### Survey of crystals of space group Fm-3m: band gap and effective electron mass

This table gives calculated band gap and effective electron mass for 6 crystals of space group Fm-3m. The method is GLLB-SC, and the program is GPAW. The geometries are those obtained by relaxing each crystal with PBE. Mean atomic masses are given by the formula of each crystal and are not results of the calculations.

```
crystal    band gap (eV)  electron mass (mₑ)  mean atomic mass (u)
K2AlAgCl6           4.44               0.354                    43
K2PtBr6             2.20               0.557                    84
Rb2PtBr6            2.38               0.647                    94
Cs2PtBr6            2.66               0.834                   104
Ba2HfTiO6           4.62               0.886                    60
Cs2NaYCl6           8.79               1.558                    59
```

The effective electron mass ranges from 0.354 mₑ for K2AlAgCl6 to 1.558 mₑ for Cs2NaYCl6. As a rule, though not without exceptions, a larger effective electron mass goes with a larger band gap in this table. Compare Rb2PtBr6 with K2AlAgCl6: a larger effective electron mass for Rb2PtBr6 (0.647 mₑ against 0.354 mₑ) comes with a smaller band gap (2.38 eV against 4.44 eV). In the series K2PtBr6 0.557 mₑ, Rb2PtBr6 0.647 mₑ, Cs2PtBr6 0.834 mₑ, only one element changes, moving down its group, and each step raises the effective electron mass.